Each row is one of 15 crystals of space group P6_3/mmc that contain carbon. The columns give c/a ratio and lattice parameter a. Every value was calculated with PBEsol, using the unnamed plane-wave code.

| crystal | c/a | a (Å) |
|---|---|---|
| Al3BC | 3.30 | 3.48 |
| Zr2TlC | 4.46 | 3.35 |
| Nb2InC | 4.54 | 3.16 |
| Nb4AlC3 | 7.73 | 3.12 |
| Nb2GaC | 4.32 | 3.12 |
| Ti2InC | 4.52 | 3.11 |
| V2AsC | 3.68 | 3.07 |
| Ti3GeC2 | 5.78 | 3.06 |
| Ti2CdC | 4.68 | 3.06 |
| Ti2GeC | 4.22 | 3.05 |
| Ti3AlC2 | 6.06 | 3.05 |
| Ti3SiC2 | 5.78 | 3.04 |
| Ti2AlC | 4.49 | 3.04 |
| V2AlC | 4.53 | 2.88 |
| AlCr2C | 4.48 | 2.81 |

The lattice parameter a and the c/a ratio show no clear relation in this table.